We used Quantum ESPRESSO with PBEsol to calculate the minimum direct gaps of 14 crystals that contain oxygen, and the table summarizes what came out. The geometries used here come from earlier relaxations with PBE. The column of mean atomic masses is derived from the formulas, not from the calculations.

| crystal | structure | mean atomic mass (u) | minimum direct gap (eV) |
|---|---|---|---|
| SiO2 | fluorite | 20 | 1.919 |
| Mg4SiSnO8 | C2/m | 27 | 2.877 |
| ZrTiO4 | Pmn2_1 | 34 | 2.155 |
| VInO4 | Cmmm | 38 | 0.552 |
| Ge3SnO8 | Pmmm | 39 | 0.685 |
| NaLaZr2O6 | I-42m | 44 | 3.700 |
| ZrHfGe2O8 | P2 | 45 | 3.361 |
| Sr2HfTiO6 | P4/mmm | 50 | 2.116 |
| Ba7CaZr8O24 | Pm-3m | 53 | 3.103 |
| ZrHfO4 | I-4m2 | 56 | 4.217 |
| PbSb2O6 | P-31m | 61 | 2.331 |
| SrHfO3 | Imma | 63 | 4.107 |
| Sr2HfPbO6 | Amm2 | 66 | 1.088 |
| ZnSn2PbO4 | I4mm | 72 | 1.663 |

At one end of the range sits ZrHfO4, whose minimum direct gap is 4.217 eV, and at the other end sits VInO4, with 0.552 eV. The mean atomic mass does not follow the minimum direct gap in any evident way here.